# Calculated volume per atom, formation energy, band gap on the k-point mesh and lattice parameter c of crystals of space group P6_3 that contain sulfur

The table lists the volume per atom, formation energy, band gap on the k-point mesh and lattice parameter c of 8 crystals of space group P6_3 that contain sulfur, calculated with PBE+U in VASP. A gap below 0.1 eV counts as zero. The calculations gave no information on whether each crystal can actually be made. Some of them exist only on paper.

```
crystal,volume per atom (Å³),formation energy (eV/atom),gap on the k-point mesh (eV),c (Å)
Gd3CuSnS7,22.12,-1.702,1.6,6.288
Gd3CuSiS7,20.79,-1.811,1.6,5.734
Gd3ZnGaS7,21.85,-1.812,2.1,6.260
Gd3MnGaS7,21.41,-1.818,1.1,6.173
LiGd3GeS7,21.00,-1.853,2.2,5.893
Gd3CrBeS7,20.47,-1.869,1.2,6.042
Gd3ZnAlS7,21.75,-1.900,2.2,6.249
Gd3MgAlS7,21.56,-2.037,2.4,6.197
```

Crystals with a larger lattice parameter c mostly had a larger volume per atom as well. An exception appeared between Gd3CrBeS7 and Gd3CuSiS7. The lattice parameter c was 6.042 Å for Gd3CrBeS7 and 5.734 Å for Gd3CuSiS7, but the volume per atom was 20.47 Å³ and 20.79 Å³, so the volume per atom of Gd3CrBeS7 was smaller. Across the table, the lattice parameter c ranged from 5.734 Å for Gd3CuSiS7 to 6.288 Å for Gd3CuSnS7.